Computed ionisation energy and band gap of films with (100) faces that contain oxygen

Listed here are 8 films with (100) faces that contain oxygen, each with its ionisation energy and band gap as calculated in SIESTA at the PBE+U level. These calculations start from structures that had already been relaxed with PBE.

```
crystal         crystal structure    film  ionisation energy (eV)  band gap (eV)
MgTiO3(100)                  C2/m  12.7 Å                    7.32            3.6
ZrTiO4(100)                Pmn2_1   3.9 Å                    7.27            4.3
HfTiO4(100)                  P2_1  14.8 Å                    7.16            2.6
Mg2Ti3O8(100)                C2/m   9.7 Å                    6.02            3.5
SrTiO3(100)                I4/mcm  11.1 Å                    5.90            2.8
NaCuO2(100)                  C2/m   5.7 Å                    5.88            0.8
Sr2HfTiO6(100)               I4/m   8.5 Å                    5.73            3.1
MgCoO2(100)                Pmn2_1   6.6 Å                    4.44            1.5
```

Of all the crystals in the table, ZrTiO4(100) has the largest band gap at 4.3 eV, while NaCuO2(100) has the smallest at 0.8 eV. The band gap and the ionisation energy broadly move together here, with a larger band gap typically paired with a higher ionisation energy. The tendency does not hold for Sr2HfTiO6(100) and HfTiO4(100). Although the band gap of Sr2HfTiO6(100) is larger (3.1 eV against 2.6 eV), its ionisation energy is lower than that of HfTiO4(100) (5.73 eV against 7.16 eV).